We calculated the volume per atom, Fermi velocity and density of states near the Fermi level of 7 crystals that contain gold. The method was vdW-DF-cx, and the program was SIESTA. The results are in the table.

| crystal | volume per atom (Å³) | mean Fermi velocity (×10⁵ m/s) | DOS within 0.2 eV of the Fermi level (states/eV per atom) |
|---|---|---|---|
| Zn2Au (I4/mmm) | 14.87 | 12.05 | 0.23 |
| Li2AgAu (Heusler) | 15.03 | 10.01 | 0.26 |
| Ag2AuSn (P3m1) | 19.28 | 11.62 | 0.29 |
| AlAuBrN (R3m) | 20.03 | 2.95 | 0.45 |
| LuAu (CsCl type) | 21.05 | 7.20 | 0.48 |
| InAu2Sb (P-6m2) | 22.88 | 9.69 | 0.34 |
| AlAuSe2 (R3m) | 25.73 | 3.41 | 0.16 |

The highest Fermi velocity belonged to Zn2Au. It came to 12.05 ×10⁵ m/s. The lowest belonged to AlAuBrN, at 2.95 ×10⁵ m/s. We saw a tendency in the table. Where the Fermi velocity was higher, the volume per atom was mostly smaller. InAu2Sb went against this. Its Fermi velocity was higher than that of AlAuBrN (9.69 ×10⁵ m/s against 2.95 ×10⁵ m/s). Yet its volume per atom was larger: 22.88 Å³ against 20.03 Å³.